Results of a calculation of density, Debye temperature and estimated Vickers hardness for crystals of space group Cm that contain arsenic

For this numerical experiment the density, Debye temperature and estimated Vickers hardness of 13 crystals of space group Cm that contain arsenic were calculated with PET-MAD-S 1.6+D3(BJ), using UPET 0.3.1, and the results are collected in the following table.

| crystal | density (g/cm³) | elastic Debye temperature (K) | estimated Vickers hardness (GPa) |
|---|---|---|---|
| In3AsP2 | 5.1 | 266 | 4.33 |
| Ga3In3Sb2As4 | 5.6 | 254 | 4.47 |
| AlGa4Sb3AsP | 5.1 | 298 | 5.41 |
| Al2Ga2InAs5 | 4.8 | 321 | 5.62 |
| Al4SbAs2P | 3.6 | 372 | 5.67 |
| Al4In3As2P5 | 3.9 | 362 | 5.70 |
| Ga4SbAs2P | 5.2 | 321 | 6.03 |
| Al4GaAs5 | 4.1 | 368 | 6.05 |
| Al5InAs2P4 | 3.3 | 420 | 6.30 |
| Al3AsP2 | 2.9 | 479 | 6.91 |
| Al2B3As4P | 4.2 | 542 | 11.21 |
| Al2B3As3P2 | 3.9 | 576 | 11.45 |
| Al2B3As2P3 | 3.6 | 628 | 12.14 |

Within the table, Ga3In3Sb2As4 has the highest density, at 5.6 g/cm³, while Al3AsP2 has the lowest, at 2.9 g/cm³. A general tendency emerges from the data, in that a lower Debye temperature is usually found in crystals with a higher density. One pair that departs from this trend is Al2B3As4P and Al4SbAs2P. Although the density of Al2B3As4P is higher (4.2 g/cm³ compared with 3.6 g/cm³), its Debye temperature of 542 K is higher than the 372 K found for Al4SbAs2P. The mean density amounts to 3.9 g/cm³ among the 10 crystals that contain aluminium and to 5.3 g/cm³ among the remaining ones.

Whether every one of these crystals can be made is not something these calculations reveal, and some of them exist only on paper.